### Calculated band gap and volume per atom of crystals of space group P3m1 that contain phosphorus

For a first look at crystals of space group P3m1 that contain phosphorus, the table shows the band gap and volume per atom of 9 of them, as calculated with r2SCAN+rVV10 in VASP 6.6.1. The mean atomic mass only depends on which atoms are in the formula, so it is not part of the calculated results.

```
crystal    mean atomic mass (u)  band gap (eV)  volume per atom (Å³)
AlIn2P3                   58.26           1.70                 23.68
AlIn3P4                   61.92           1.56                 24.13
In3B3PN5                  39.82           0.00                 11.39
PTeI                      95.16           0.91                 29.83
Ga3InAsP3                 61.48           1.06                 22.01
Al2GaP2N                  33.27           0.52                 16.81
HgSiPN                    68.41           0.29                 17.11
Ga3B3PN5                  28.55           0.00                  9.81
Al3B3PN5                  17.87           0.00                  9.46
```

Averaged over the 5 crystals that contain nitrogen, the band gap is 0.16 eV. Over all the others, it is 1.31 eV. As a general tendency, the volume per atom is larger where the band gap is larger. AlIn2P3 and PTeI go against this. With 1.70 eV, AlIn2P3 has the larger band gap (for PTeI it is 0.91 eV), but the volume per atom of AlIn2P3, 23.68 Å³, is smaller than that of PTeI, 29.83 Å³.